**Worked example: volume per atom and formation energy of crystals of space group C2/m**

In this example, 19 crystals of space group C2/m are compared. Their volume per atom and formation energy were calculated with PBEsol, using the unnamed code. No calculation is needed for the mean atomic mass, since it follows from the formula of each crystal.

| crystal | volume per atom (Å³) | formation energy (eV/atom) | mean atomic mass (u) |
|---|---|---|---|
| SiC | 10.74 | 0.2134 | 20 |
| Sc6AlN7 | 10.77 | -1.9203 | 28 |
| YSc5N6 | 11.69 | -1.9978 | 33 |
| Na2Cu2TeO6 | 12.40 | -1.1372 | 36 |
| Sc2S3 | 20.63 | -1.9293 | 37 |
| Y3Sc2AlN6 | 12.39 | -1.6771 | 39 |
| YSc8Ga2BiN12 | 11.65 | -1.3647 | 40 |
| Sc2InCu3O6 | 12.93 | -1.9718 | 41 |
| Cr2NiS4 | 14.48 | -0.6466 | 42 |
| SnCS4 | 23.31 | 0.1014 | 43 |
| TiTaNbO6 | 11.29 | -2.8280 | 46 |
| TaNb2N3 | 10.50 | -1.1552 | 68 |
| CoNi2Ru | 11.20 | 0.1269 | 69 |
| Mg2CdHg3O6 | 14.22 | -1.2980 | 72 |
| Sn5PbS6 | 23.97 | -0.4864 | 83 |
| HfSe4C | 24.09 | -0.0490 | 84 |
| Ba2SrCaLi4Bi4 | 29.25 | -0.8694 | 106 |
| LiNb2AgTe6 | 24.59 | -0.4360 | 107 |
| Pb5SeS4 | 26.23 | -0.5561 | 124 |

For Ba2SrCaLi4Bi4, the volume per atom is largest in the table, at 29.25 Å³. For TaNb2N3, it is smallest, at 10.50 Å³. A higher mean atomic mass mostly goes with a larger volume per atom in this table, but not in every case.

An exception to this tendency is formed by TaNb2N3 and Na2Cu2TeO6. The mean atomic mass of TaNb2N3 is higher (68 u against 36 u), yet its volume per atom (10.50 Å³) is smaller than that of Na2Cu2TeO6 (12.40 Å³). Another exception is seen when CoNi2Ru is compared with Sc2S3. Although the mean atomic mass of CoNi2Ru is higher (69 u versus 37 u), the volume per atom of CoNi2Ru is smaller, with 11.20 Å³ against 20.63 Å³. The 5 crystals that contain nitrogen have a mean volume per atom of 11.40 Å³. For the others, a mean of 18.52 Å³ is found.